Poisson's ratio and refractive index of crystals that contain phosphorus

For 7 crystals that contain phosphorus, the table gives Poisson's ratio and refractive index. The values come from PBE+D3(BJ) calculations run in VASP.

```
crystal      structure  Poisson's ratio  long-wavelength refractive index
AlB2PN2             Cm             0.24                               2.4
Be2PI             P3m1             0.24                               2.6
AlB3PN3           Pmm2             0.25                               2.6
BP         zinc blende             0.13                               3.0
ZrPCl             P3m1             0.23                               3.2
P2Se3           P2_1/c             0.20                               3.3
ZrHf3P4I4         P3m1             0.20                               3.4
```

Of all entries, AlB3PN3 has the highest Poisson's ratio (0.25) and BP the lowest (0.13). On the whole, Poisson's ratio runs against refractive index: where the refractive index is higher, the Poisson's ratio tends to be lower. The trend does not hold for AlB3PN3 and AlB2PN2. Although the refractive index of AlB3PN3 is higher (2.6 versus 2.4), its Poisson's ratio is higher (0.25 versus 0.24).